The table lists the density, mean nearest-neighbour distance and shear modulus of 12 crystals of space group P-4m2, as calculated with PET-OMat-S in UPET 0.3.1. No calculation is involved in the mean atomic mass, which is fixed by the formula.

| crystal | density (g/cm³) | mean atomic mass (u) | mean nearest-neighbour distance (Å) | shear modulus (GPa) |
|---|---|---|---|---|
| LiLa2NiSb4 | 6.90 | 103.81 | 2.925 | 29.1 |
| SiSn3 | 4.95 | 96.05 | 2.717 | 25.8 |
| V2AgSb3 | 8.06 | 95.84 | 2.803 | 38.4 |
| AlFeCu3Pd3 | 9.10 | 74.09 | 2.636 | 53.3 |
| Mn3In2Co3 | 8.29 | 71.41 | 2.701 | 35.8 |
| Hf3WO8 | 10.65 | 70.61 | 2.103 | 96.3 |
| Mg2Cu2SnSb | 5.73 | 69.36 | 2.694 | 32.7 |
| Al2SbAs | 3.89 | 62.66 | 2.559 | 32.8 |
| NaLi2AgSe2 | 3.89 | 50.45 | 2.750 | 11.6 |
| Y2AlInN4 | 5.12 | 46.96 | 2.136 | 45.3 |
| Si7Sn | 2.97 | 39.41 | 2.407 | 49.4 |
| Al2PN | 2.73 | 24.74 | 2.073 | 69.0 |

Crystals with a higher shear modulus mostly have a smaller mean nearest-neighbour distance. An exception is seen for V2AgSb3 and Mg2Cu2SnSb: V2AgSb3 has the higher shear modulus of the two (38.4 GPa against 32.7 GPa), yet its mean nearest-neighbour distance is larger (2.803 Å against 2.694 Å). Hf3WO8 shows the highest shear modulus of the table and NaLi2AgSe2 the lowest. Whether all of these crystals can be made is not shown by calculations of this kind, and some exist only on paper.